For this exercise we computed the formation energies of 12 crystals of space group P2/m that contain nitrogen with PBE, using GPAW, and collected the results in the following table. The mean atomic mass is included for comparison. It follows from the formula rather than from any calculation.

```json
[
  {"crystal": "Zr5TiV2C4N4", "formation energy (eV/atom)": -1.19, "mean atomic mass (u)": 44.4},
  {"crystal": "VCrW2N4", "formation energy (eV/atom)": -0.46, "mean atomic mass (u)": 65.8},
  {"crystal": "Sc5InN6", "formation energy (eV/atom)": -1.52, "mean atomic mass (u)": 35.3},
  {"crystal": "Y3Sc2AlN6", "formation energy (eV/atom)": -1.55, "mean atomic mass (u)": 39.0},
  {"crystal": "Hf2TiN3", "formation energy (eV/atom)": -1.66, "mean atomic mass (u)": 74.5},
  {"crystal": "Y4N3F3", "formation energy (eV/atom)": -2.40, "mean atomic mass (u)": 45.5},
  {"crystal": "Zr2HfN3", "formation energy (eV/atom)": -1.74, "mean atomic mass (u)": 67.2},
  {"crystal": "Zr2TiN3", "formation energy (eV/atom)": -1.69, "mean atomic mass (u)": 45.4},
  {"crystal": "TiNb2N3", "formation energy (eV/atom)": -1.23, "mean atomic mass (u)": 45.9},
  {"crystal": "HfWMo2N4", "formation energy (eV/atom)": -0.60, "mean atomic mass (u)": 76.3},
  {"crystal": "ZrTi2VC2N2", "formation energy (eV/atom)": -1.17, "mean atomic mass (u)": 36.2},
  {"crystal": "ScAlIn2N4", "formation energy (eV/atom)": -0.48, "mean atomic mass (u)": 44.7}
]
```

For this set of crystals, the formation energy neither rises nor falls in any recognisable way with the mean atomic mass.